Electron affinity and band gap in a set of sheets that contain selenium

Here I have collected electron affinity and band gap for 7 sheets that contain selenium. All values were calculated with r2SCAN+D4, using VASP.

```
crystal               form  electron affinity (eV)  band gap (eV)
GaSe              3 layers                    3.75          1.813
AlSe              4 layers                    3.46          1.655
InSe              2 layers                    4.42          1.490
Bi2Sb2Te3Se3  single layer                    4.54          0.902
Sb2Se3        single layer                    4.80          0.773
Sb2AsPSe8     single layer                    4.71          0.733
Sb2TeSe2          3 layers                    4.67          0.683
```

The largest electron affinity in the table belongs to Sb2Se3 (4.80 eV), the smallest to AlSe (3.46 eV). In most pairs of crystals, the one with the larger electron affinity has the smaller band gap. For Sb2Se3 and Sb2TeSe2 the order is different: Sb2Se3 has the larger electron affinity (4.80 eV versus 4.67 eV), while its band gap (0.773 eV) is larger than that of Sb2TeSe2 (0.683 eV). The mean electron affinity is 4.68 eV for the 4 crystals that contain antimony and 3.88 eV for the rest.